## Crystals of four elements: calculated volume per atom and longitudinal speed of sound

The table lists 6 crystals of four elements with their volume per atom and longitudinal speed of sound, calculated with PBEsol+D3(BJ)-ATM in the unnamed code.

| crystal | structure | volume per atom (Å³) | longitudinal speed of sound (km/s) |
|---|---|---|---|
| GaIn3SbP3 | R3m | 25.369 | 4.582 |
| Ga2In2SbP3 | Cmm2 | 24.030 | 4.788 |
| Ga3InSbP3 | R3m | 22.742 | 5.068 |
| AlGaIn2S6 | P-6m2 | 20.186 | 5.489 |
| KLaHf2O6 | P4/mmm | 13.492 | 6.311 |
| AlGaIn2O6 | P-6m2 | 11.097 | 7.006 |

AlGaIn2O6 has the highest longitudinal speed of sound in the table, 7.006 km/s, and GaIn3SbP3 the lowest, 4.582 km/s. Without exception, the crystal first in the order by longitudinal speed of sound is last in the order by volume per atom, and so on down the list. A mean longitudinal speed of sound of 4.813 km/s holds for the 3 crystals that contain phosphorus, against 6.269 km/s for the rest.